# Computed mean nearest-neighbour distance, band gap and density of states near the Fermi level for crystals of four elements

The table below lists the mean nearest-neighbour distance, band gap and density of states near the Fermi level of 8 crystals of four elements, which I calculated with r2SCAN in VASP 6.6.1.

| crystal | mean nearest-neighbour distance (Å) | band gap (eV) | DOS within 0.2 eV of the Fermi level (states/eV per atom) |
|---|---|---|---|
| Hg4TeSe2S (P4/mmm) | 2.7397 | 0.00 | 0.5 |
| Ti3CoPd2Ge3 (Amm2) | 2.4757 | 0.00 | 0.8 |
| HfNb2NiSi4 (Pm) | 2.4228 | 0.00 | 0.3 |
| Zr2HfTiN4 (P2/m) | 2.2229 | 0.00 | 0.4 |
| Zr2HfTiN2 (Amm2) | 2.1830 | 0.00 | 0.5 |
| Hf2NbAlN4 (I-4m2) | 2.1040 | 0.00 | 0.2 |
| SnGeSiC (R3m) | 2.0974 | 0.00 | 0.0 |
| Ga2InAsN2 (Cm) | 2.0734 | 0.00 | 0.0 |

Looking at the densities of states near the Fermi level and mean nearest-neighbour distances together, a higher density of states near the Fermi level is mostly accompanied by a larger mean nearest-neighbour distance. The tendency does not hold for Zr2HfTiN2 and HfNb2NiSi4. The density of states near the Fermi level of Zr2HfTiN2 is higher (0.5 states/eV per atom, against 0.3 states/eV per atom for HfNb2NiSi4). Its mean nearest-neighbour distance is smaller (2.1830 Å, against 2.4228 Å). In this set, the mean nearest-neighbour distance is largest for Hg4TeSe2S and smallest for Ga2InAsN2.